HSE06 calculations in VASP gave the minimum direct gaps listed here for 7 crystals that contain sulfur. The structures used here came from an earlier relaxation with r2SCAN. The mean atomic mass was not calculated but followed from the formula.

<table>
<tr><th>crystal</th><th>structure</th><th>minimum direct gap (eV)</th><th>mean atomic mass (u)</th></tr>
<tr><td>Sr2Cu2SeSF2</td><td>P4mm</td><td>2.7</td><td>56.42</td></tr>
<tr><td>La2TiS2N2</td><td>P-6m2</td><td>0.4</td><td>59.69</td></tr>
<tr><td>ZrTiS4</td><td>P-4m2</td><td>1.1</td><td>44.56</td></tr>
<tr><td>FeS2</td><td>Pa-3</td><td>2.4</td><td>39.99</td></tr>
<tr><td>Ca2SO</td><td>Pmma</td><td>2.0</td><td>32.05</td></tr>
<tr><td>BeAg2GeS4</td><td>I-42m</td><td>1.9</td><td>53.20</td></tr>
<tr><td>Mg2TeS</td><td>I-42d</td><td>3.4</td><td>52.07</td></tr>
</table>

At the top of the range in minimum direct gap stood Mg2TeS with 3.4 eV, and at the bottom La2TiS2N2 with 0.4 eV. Sorting by minimum direct gap gave no clear order in mean atomic mass.